The table holds 10 sheets that contain antimony. It lists their in-plane Young's modulus and mean nearest-neighbour distance. VASP 6.6.1 was used to compute these with PBEsol.

```
crystal	in-plane Young's modulus (N/m)	mean nearest-neighbour distance (Å)
SbAsTeSe2	66	2.76
ScSnSbS4	95	2.66
ScSbTeSe2	66	2.79
NaSbBr4	14	2.81
VSbC2	132	1.99
BiSbTeSe2	58	2.89
InSbTe2Se	43	2.91
TaSbC2	139	2.09
BiSbSe3	64	2.85
GeSb2S4	96	2.63
```

The largest mean nearest-neighbour distance belongs to InSbTe2Se, with 2.91 Å. The smallest belongs to VSbC2, with 1.99 Å. Crystals with a higher in-plane Young's modulus mostly have a smaller mean nearest-neighbour distance. This is a tendency, not a strict rule. Compare BiSbTeSe2 with NaSbBr4. The in-plane Young's modulus is higher for BiSbTeSe2, at 58 N/m against 14 N/m. The mean nearest-neighbour distance of BiSbTeSe2, 2.89 Å, is nevertheless larger than that of NaSbBr4, 2.81 Å.